# Table of band gap and Poisson's ratio for crystals of space group Pnma

Calculated band gap and Poisson's ratio are given for 11 crystals of space group Pnma. The calculations used PBEsol and were run in the unnamed plane-wave code.

```
crystal  band gap (eV)  Poisson's ratio
AgSbSe            0.00           0.3826
GaIr              0.00           0.3783
TlAgSe            0.39           0.3778
PdSi              0.00           0.3268
PtSi              0.00           0.3252
ThSi              0.00           0.3191
LaLuSe3           1.65           0.3024
NiSi              0.00           0.3002
Y2O3              2.67           0.2962
SnSeO4            2.67           0.2829
Lu3NbO7           2.85           0.2675
```

Of the crystals listed, AgSbSe has the highest Poisson's ratio, at 0.3826, and Lu3NbO7 the lowest, at 0.2675. There is a tendency for the Poisson's ratio to be lower in crystals whose band gap is larger, with some exceptions. The tendency does not hold for TlAgSe compared with NiSi. With a larger band gap (0.39 eV, against 0.00 eV for NiSi), TlAgSe has a higher Poisson's ratio, 0.3778 against 0.3002. Splitting the table by whether the crystals contain oxygen gives mean Poisson's ratios of 0.2822 for those 3 crystals and 0.3391 for the others. Band gaps calculated with PBEsol tend to be smaller than measured band gaps.